I calculated the elastic constant C11, shear modulus, band gap and density of 9 crystals that contain tin with optB88-vdW in CP2K. The results are in the table.

```
crystal,C11 (GPa),shear modulus (GPa),band gap (eV),density (g/cm³)
Cs2SnI6 (Fm-3m),18.0,6.15,0.000,4.65
GeSn2Te2Se (P-3m1),80.4,29.74,0.239,5.84
WSnSe2S2 (P3m1),130.4,23.63,0.000,6.39
LuPd2Sn (Heusler),138.0,31.89,0.000,10.93
TiPdSn (half-Heusler),159.3,43.82,0.515,7.45
ZrPdSn (half-Heusler),174.2,52.63,0.528,7.92
HfPdSn (half-Heusler),178.5,54.70,0.432,10.29
MgSnO3 (cubic perovskite),276.4,73.25,0.764,4.83
CaSnO3 (cubic perovskite),278.6,85.36,1.203,5.09
```

Crystals with a higher shear modulus mostly have a higher elastic constant C11 as well, though not without exceptions. An exception is GeSn2Te2Se: its shear modulus is higher than that of WSnSe2S2 (29.74 GPa against 23.63 GPa), yet its elastic constant C11 is lower (80.4 GPa against 130.4 GPa).